# Crystals of space group I-42m that contain germanium: density and lattice parameter a

For 14 crystals of space group I-42m that contain germanium, the density and lattice parameter a below were computed with PET-OMat-S using UPET 0.3.1. Mean atomic mass comes from the formula, not from the calculations.

\begin{tabular}{lrrr}
\hline
crystal & density (g/cm³) & mean atomic mass (u) & a (Å) \\
\hline
Zn2GeO4 & 4.63 & 38.20 & 4.81 \\
GeSn3O8 & 6.81 & 46.40 & 5.00 \\
Zr3GeO8 & 5.84 & 39.52 & 5.05 \\
CaLi2GeO4 & 3.50 & 23.82 & 5.14 \\
Cu2GeO4 & 5.05 & 37.67 & 5.21 \\
CoCu2GeS4 & 4.34 & 48.36 & 5.28 \\
Si7Ge & 2.69 & 33.65 & 5.50 \\
Cu2HgGeS4 & 5.37 & 66.07 & 5.54 \\
CoCu2GeSe4 & 5.42 & 71.82 & 5.61 \\
CoCu2GeTe4 & 5.99 & 96.13 & 6.00 \\
HfCo4Ge6 & 8.54 & 77.27 & 6.21 \\
CdCu2GeTe4 & 5.79 & 102.82 & 6.24 \\
Si2GeSn5 & 4.91 & 90.29 & 6.26 \\
Li2GePbS4 & 4.10 & 52.74 & 6.52 \\
\hline
\end{tabular}

The lattice parameter a is largest for Li2GePbS4, at 6.52 Å, and smallest for Zn2GeO4, at 4.81 Å. Crystals with a larger lattice parameter a mostly have a higher mean atomic mass as well. The trend fails for Si7Ge against GeSn3O8. With the larger lattice parameter a (5.50 Å against 5.00 Å), Si7Ge has the lower mean atomic mass (33.65 u against 46.40 u). Si7Ge and Cu2HgGeS4 almost match in lattice parameter a (5.50 Å against 5.54 Å). Their mean atomic masses, 33.65 u and 66.07 u, do not.